# Data set: elastic constant C33 and volume per atom of crystals of space group P4/nmm

The table below covers 18 crystals of space group P4/nmm and gives the elastic constant C33 and volume per atom of each. PET-OMAD-S calculations in UPET supply every value.

| crystal | C33 (GPa) | volume per atom (Å³) |
|---|---|---|
| TaNbC2 | 603.69 | 11.0 |
| NaCdSb | 46.11 | 27.0 |
| RuWN | 485.37 | 11.4 |
| HfRhSiP | 229.62 | 15.3 |
| ZrVN | 386.98 | 12.5 |
| MoO3 | 80.33 | 14.1 |
| TaNb | 197.09 | 17.6 |
| HfTiN2 | 500.49 | 10.5 |
| InAlN2 | 313.52 | 10.6 |
| TaAlN | 201.83 | 13.0 |
| YAgSb2 | 80.75 | 23.4 |
| PdWGe | 340.17 | 15.7 |
| WO3 | 213.81 | 13.9 |
| CaZnAsF | 86.62 | 16.9 |
| SrAgTeF | 58.50 | 21.9 |
| V2Pd | 233.70 | 13.5 |
| NaMgBi | 43.45 | 28.6 |
| TaWN | 561.86 | 12.3 |

HfTiN2 shows the smallest volume per atom (10.5 Å³), while NaMgBi shows the largest (28.6 Å³). A higher elastic constant C33 generally goes with a smaller volume per atom in this table. Compare PdWGe with TaAlN: PdWGe has a higher elastic constant C33 (340.17 GPa against 201.83 GPa), and still its volume per atom is larger (15.7 Å³ against 13.0 Å³). Averaged over the 6 crystals that contain nitrogen, the volume per atom comes to 11.7 Å³. The other crystals give a mean of 18.2 Å³. Calculations of this kind cannot tell whether every crystal here can be made. Some of them exist only on paper.